The table lists the work function, energy above the bulk and density of states near the Fermi level of 9 sheets that contain tellurium. I calculated all values with LDA in CP2K.

```json
[
  {"crystal": "Tl2GePbTe2", "form": "2 layers", "work function (eV)": 5.051, "energy above the bulk (J/m²)": 0.237, "DOS within 0.2 eV of the Fermi level (states/eV per atom)": 0.085},
  {"crystal": "Ni2SbTe2", "form": "3 layers", "work function (eV)": 4.785, "energy above the bulk (J/m²)": 0.434, "DOS within 0.2 eV of the Fermi level (states/eV per atom)": 0.499},
  {"crystal": "MnFeTe2", "form": "2 layers", "work function (eV)": 4.452, "energy above the bulk (J/m²)": 0.358, "DOS within 0.2 eV of the Fermi level (states/eV per atom)": 0.522},
  {"crystal": "GaSbTe3", "form": "single layer", "work function (eV)": 5.142, "energy above the bulk (J/m²)": 0.313, "DOS within 0.2 eV of the Fermi level (states/eV per atom)": 0.399},
  {"crystal": "SiTe2", "form": "3 layers", "work function (eV)": 5.043, "energy above the bulk (J/m²)": 0.200, "DOS within 0.2 eV of the Fermi level (states/eV per atom)": 0.448},
  {"crystal": "CrTe2", "form": "3 layers", "work function (eV)": 5.313, "energy above the bulk (J/m²)": 0.460, "DOS within 0.2 eV of the Fermi level (states/eV per atom)": 0.556},
  {"crystal": "ZrTe2", "form": "4 layers", "work function (eV)": 5.127, "energy above the bulk (J/m²)": 0.327, "DOS within 0.2 eV of the Fermi level (states/eV per atom)": 0.310},
  {"crystal": "MoTe2", "form": "2 layers", "work function (eV)": 4.709, "energy above the bulk (J/m²)": 0.253, "DOS within 0.2 eV of the Fermi level (states/eV per atom)": 0.248},
  {"crystal": "In3Te4", "form": "single layer", "work function (eV)": 5.112, "energy above the bulk (J/m²)": 0.257, "DOS within 0.2 eV of the Fermi level (states/eV per atom)": 0.194}
]
```

Crystals with a higher density of states near the Fermi level mostly have a higher energy above the bulk as well. An exception to this is SiTe2. Its density of states near the Fermi level (0.448 states/eV per atom) is higher than that of In3Te4 (0.194 states/eV per atom), yet its energy above the bulk (0.200 J/m²) is lower than the 0.257 J/m² of In3Te4. Of the crystals in the table, CrTe2 has the highest energy above the bulk, at 0.460 J/m², and SiTe2 has the lowest energy above the bulk, at 0.200 J/m².